Calculated values of minimum direct gap and volume per atom for 10 crystals that contain yttrium follow. Method: SCAN. Program: VASP. Mean atomic mass is taken from the formula, not from the calculations.

\begin{tabular}{lrrr}
\hline
crystal & minimum direct gap (eV) & mean atomic mass (u) & volume per atom (Å³) \\
\hline
YAlO3 (R32) & 4.9 & 32.78 & 11.31 \\
YAlO3 (R3m) & 4.7 & 32.78 & 11.73 \\
YSc2AlO6 (P-6m2) & 3.9 & 30.18 & 12.25 \\
YSc3InN5 (Imm2) & 1.1 & 40.86 & 12.30 \\
YScN2 (P4/mmm) & 0.4 & 40.47 & 13.13 \\
KYSn2O6 (Amm2) & 3.0 & 46.14 & 13.16 \\
YGa2InN4 (I-4) & 1.9 & 49.90 & 13.86 \\
La2LuYO6 (P3m1) & 4.6 & 63.77 & 14.69 \\
YClO (P4/nmm) & 5.6 & 46.79 & 16.75 \\
NaYS2 (R-3m) & 3.5 & 44.00 & 22.39 \\
\hline
\end{tabular}

Of all entries, NaYS2 shows the largest volume per atom (22.39 Å³) and YAlO3 (R32) the smallest volume per atom (11.31 Å³). In most cases, the volume per atom is larger where the mean atomic mass is higher.

YGa2InN4 has a higher mean atomic mass than NaYS2 (49.90 u against 44.00 u). Its volume per atom is nevertheless smaller: 13.86 Å³ against 22.39 Å³. The mean volume per atom is 11.76 Å³ among the 3 crystals that contain aluminium and 15.18 Å³ among the others.